**Computed minimum optical phonon frequency, maximum zone-centre phonon frequency without LO shift, formation energy and volume per atom for crystals of space group C2**

The table below lists the minimum optical phonon frequency, maximum zone-centre phonon frequency without LO shift, formation energy and volume per atom of 7 crystals of space group C2, all calculated with SevenNet-0 in SevenNet 0.13.0.

| crystal | min. optical phonon at Γ (cm⁻¹) | max. phonon at Γ, no LO shift (cm⁻¹) | formation energy (eV/atom) | volume per atom (Å³) |
|---|---|---|---|---|
| ScAlSi2O7 | 125.1 | 1066 | -3.03 | 10.7 |
| TiNbSi3Ge | 100.3 | 308 | -0.53 | 15.0 |
| Ga4N3F3 | 87.7 | 678 | -1.08 | 11.1 |
| Li4YTaO6 | 64.7 | 723 | -2.66 | 10.5 |
| Si2GeSnO8 | 61.2 | 1050 | -2.16 | 16.3 |
| K2GeSnO4 | 50.0 | 653 | -1.63 | 17.8 |
| Mg10AlBi | 45.9 | 214 | -0.01 | 23.0 |

- The highest formation energy in the table belongs to Mg10AlBi (-0.01 eV/atom), the lowest to ScAlSi2O7 (-3.03 eV/atom).
- If the crystals are compared in pairs, the one with the higher formation energy mostly has the lower maximum zone-centre phonon frequency without LO shift.
- Ga4N3F3 and K2GeSnO4 show that the rule can fail. The formation energy is higher for Ga4N3F3 (-1.08 eV/atom) than for K2GeSnO4 (-1.63 eV/atom), whereas the maximum zone-centre phonon frequency without LO shift is higher for Ga4N3F3 (678 cm⁻¹) than for K2GeSnO4 (653 cm⁻¹).
- If we separate the 4 crystals that contain oxygen from the others, their mean formation energy is -2.37 eV/atom against -0.54 eV/atom.